## Comparing crystals of the CsCl type by lattice parameter a, density and maximum atomic spin moment

Here we look at 6 crystals of the CsCl type. For each one, the table gives the lattice parameter a, density and maximum atomic spin moment as calculated with rev-vdW-DF2 using VASP 6.6.1.

| crystal | a (Å) | density (g/cm³) | max. spin moment of an atom (μB) |
|---|---|---|---|
| FePd | 3.022 | 9.8 | 3.029 |
| FePt | 3.035 | 14.9 | 2.959 |
| FeCo | 2.818 | 8.5 | 2.723 |
| FeNi | 2.825 | 8.4 | 2.686 |
| CoGe | 2.921 | 8.8 | 0.765 |
| HfCo | 3.124 | 12.9 | 0.437 |

A first guess might be that density and maximum atomic spin moment go together, but in this table they show no clear relation. Here is another way to group the data. Taking only the 3 crystals that contain cobalt, the mean maximum atomic spin moment is 1.308 μB. All the others give 2.891 μB.